For 7 crystals of space group P4/mmm, I ran r2SCAN calculations in VASP 6.6.1 and collected the formation energy, mean nearest-neighbour distance and density in the table below.

| crystal | formation energy (eV/atom) | mean nearest-neighbour distance (Å) | density (g/cm³) |
|---|---|---|---|
| CuPd2Sn | -0.36 | 2.7726 | 10.6 |
| Cs2GaAuI6 | -1.04 | 3.0949 | 5.4 |
| ZnRu2Sn | 0.01 | 2.6707 | 10.7 |
| CsSnICl2 | -1.45 | 3.0976 | 3.8 |
| GaIrRe6 | 0.10 | 2.7280 | 19.6 |
| Ti3Co2Cu | -0.21 | 2.5735 | 6.7 |
| Cs2AlAuI6 | -1.10 | 3.0572 | 5.2 |

There is a tendency for the formation energy to be higher where the density is higher. An exception to this is CuPd2Sn compared with Ti3Co2Cu. Its density is higher (10.6 g/cm³ against 6.7 g/cm³), and still its formation energy (-0.36 eV/atom) is lower than that of Ti3Co2Cu (-0.21 eV/atom). The mean formation energy is -1.20 eV/atom among the 3 crystals that contain iodine and -0.11 eV/atom among the others. CsSnICl2 sits at the low end with a formation energy of -1.45 eV/atom, and GaIrRe6 at the high end with 0.10 eV/atom.

Keep in mind that these calculations say nothing about whether each crystal can be made. Some of them exist only on paper.